**Density of states near the Fermi level and formation energy for crystals of space group R-3m that contain nitrogen**

This table holds density of states near the Fermi level and formation energy of 6 crystals of space group R-3m that contain nitrogen. None of it is measured. I calculated everything with PBE in VASP 6.6.1.

```
crystal   DOS within 0.2 eV of the Fermi level (states/eV per atom)  formation energy (eV/atom)
Zr2PN                                                          0.28                      −1.452
Zr3TaN4                                                        0.36                      −1.548
Zr3Nb2N5                                                       0.39                      −1.453
In2TeN                                                         0.40                       0.307
Nb3VN4                                                         0.62                      −0.978
TaMoN2                                                         0.67                      −0.458
```

Crystals with a higher formation energy mostly have a higher density of states near the Fermi level too. Zr2PN and Zr3TaN4 go against this. Zr2PN has the higher formation energy (−1.452 eV/atom against −1.548 eV/atom), yet its density of states near the Fermi level is lower: 0.28 states/eV per atom against 0.36 states/eV per atom.

The density of states near the Fermi level is highest for TaMoN2, with 0.67 states/eV per atom, and lowest for Zr2PN, with 0.28 states/eV per atom. Averaged over the 3 crystals that contain zirconium, the density of states near the Fermi level is 0.34 states/eV per atom. For the others it is 0.56 states/eV per atom.